For 10 crystals that contain oxygen, the band gaps given here were obtained from r2SCAN calculations carried out with VASP. Unlike the other columns, the mean atomic mass is derived from the formula rather than calculated.

| crystal | band gap (eV) | mean atomic mass (u) |
|---|---|---|
| PbO (Amm2) | 0.3 | 112 |
| BaTiO3 (P4mm) | 2.2 | 47 |
| Ag2O3 (Pn-3m) | 0.0 | 53 |
| Na3OF (Pm-3m) | 2.4 | 21 |
| MgO2 (Pa-3) | 4.7 | 19 |
| SiO2 (Ia-3) | 6.6 | 20 |
| Be2TeO (P3m1) | 0.0 | 40 |
| CaO (rock salt) | 4.2 | 28 |
| SnO (NiAs type) | 0.0 | 67 |
| LaPO4 (P6_222) | 5.7 | 39 |

There is a general tendency for the mean atomic mass to be lower in crystals whose band gap is larger. This is not without exceptions. PbO, whose band gap of 0.3 eV is larger than that of Ag2O3 (0.0 eV), has a mean atomic mass of 112 u, which is higher than the 53 u of Ag2O3. Another case of this kind is found in LaPO4 and Na3OF. At 5.7 eV, the band gap of LaPO4 is larger than the 2.4 eV of Na3OF, but the mean atomic mass of LaPO4, 39 u, is higher than the 21 u of Na3OF.